**Table of band gaps for crystals that contain fluorine**

Calculated values, LDA in CP2K: band gaps for 12 crystals that contain fluorine, one row per crystal. I used structures relaxed beforehand with PBEsol. The mean atomic mass is fixed by the formula, so it is not part of the calculated results.

| crystal | structure | mean atomic mass (u) | band gap (eV) |
|---|---|---|---|
| Cs2SnF6 | P-3m1 | 55.39 | 5.3 |
| K2SnF6 | P-3m1 | 34.54 | 5.0 |
| CsHClF | Ima2 | 47.09 | 4.9 |
| GaF3 | R-3c | 31.68 | 4.7 |
| InF3 | R-3c | 42.95 | 3.9 |
| K3FeF6 | Fm-3m | 28.71 | 1.6 |
| Na2MnF4 | I4/mmm | 25.27 | 1.0 |
| Cs2MnAgF6 | Fm-3m | 54.26 | 0.0 |
| Rb2MnAgF6 | Fm-3m | 44.77 | 0.0 |
| Na2MnAgF6 | Fm-3m | 32.28 | 0.0 |
| TiF3 | ReO3 type | 26.22 | 0.0 |
| K2MnAgF6 | Fm-3m | 35.50 | 0.0 |

The mean atomic mass does not follow the band gap in any obvious way here.